# Computed mean nearest-neighbour distance and density, crystals that contain oxygen

I used UPET with PET-OMat-S to calculate the mean nearest-neighbour distance and density of the 11 crystals that contain oxygen in this table. I did not calculate the mean atomic mass. It is fixed by the formula of each crystal.

| crystal | structure | mean nearest-neighbour distance (Å) | mean atomic mass (u) | density (g/cm³) |
|---|---|---|---|---|
| VFeO3 | R3c | 1.94 | 30.96 | 4.877 |
| WSi2GeO8 | P3m1 | 1.67 | 36.72 | 2.891 |
| Ga2O3 | Pbcn | 1.96 | 37.49 | 6.325 |
| TiSnO4 | P6_3 | 1.84 | 38.43 | 2.504 |
| Ti3Se2O4 | C2 | 1.95 | 40.62 | 2.651 |
| NbWO5 | Pmmm | 1.96 | 50.96 | 5.902 |
| CeSnO4 | R-3m | 2.27 | 53.80 | 7.101 |
| BiFeO3 | P4mm | 2.01 | 62.56 | 7.461 |
| Ge6O | P-31m | 2.32 | 64.54 | 5.998 |
| HfTiPb2O6 | I4mm | 2.07 | 73.68 | 8.917 |
| BaAg2O2 | I4_1/amd | 2.19 | 77.01 | 6.617 |

On the whole, the mean atomic mass is higher where the mean nearest-neighbour distance is larger. One pair that does not fit is CeSnO4 (mean nearest-neighbour distance 2.27 Å, mean atomic mass 53.80 u) and HfTiPb2O6 (mean nearest-neighbour distance 2.07 Å, mean atomic mass 73.68 u). The mean nearest-neighbour distance of CeSnO4 is larger, and still its mean atomic mass is lower. Likewise, Ge6O does not follow the trend when set against BaAg2O2: with 2.32 Å its mean nearest-neighbour distance is larger than the 2.19 Å of BaAg2O2, and still its mean atomic mass is lower (64.54 u vs. 77.01 u).